### Fermi velocity, elastic constant C11, elastic constant C12 and elastic constant C44, crystals of two elements

11 crystals of two elements with their Fermi velocity, elastic constant C11, elastic constant C12 and elastic constant C44, calculated with LDA in the unnamed code.

```
crystal     structure  mean Fermi velocity (×10⁵ m/s)  C11 (GPa)  C12 (GPa)  C44 (GPa)
Zn2Sn    antifluorite                          11.522       60.9         64       1.34
Zn2Ge    antifluorite                          10.495       92.2         74      20.36
LaH2         fluorite                           5.078       94.0         58      47.51
MnPt        CsCl type                           4.829      116.9        242     116.38
YRh         CsCl type                           4.750      175.2        110      41.38
AuPt             R-3m                           6.445      363.0        201      34.10
MnMo        CsCl type                           3.388      365.4        272      89.25
VPt3       Cu3Au type                           2.721      421.3        230     161.54
TaPt3      Cu3Au type                           2.624      422.0        248      84.57
TcO3        ReO3 type                           7.759      629.0         57      70.08
OsO3        ReO3 type                           7.468      672.3         69      68.70
```

Where Fermi velocity is higher, elastic constant C12 is mostly lower. An exception is Zn2Ge: its Fermi velocity is higher than that of LaH2 (10.495 ×10⁵ m/s against 5.078 ×10⁵ m/s), yet its elastic constant C12 is higher (74 GPa against 58 GPa). Mean Fermi velocity: 4.155 ×10⁵ m/s for the 4 crystals that contain platinum, 7.209 ×10⁵ m/s for the rest. Zn2Sn tops the table in Fermi velocity with 11.522 ×10⁵ m/s, and TaPt3 comes last with 2.624 ×10⁵ m/s.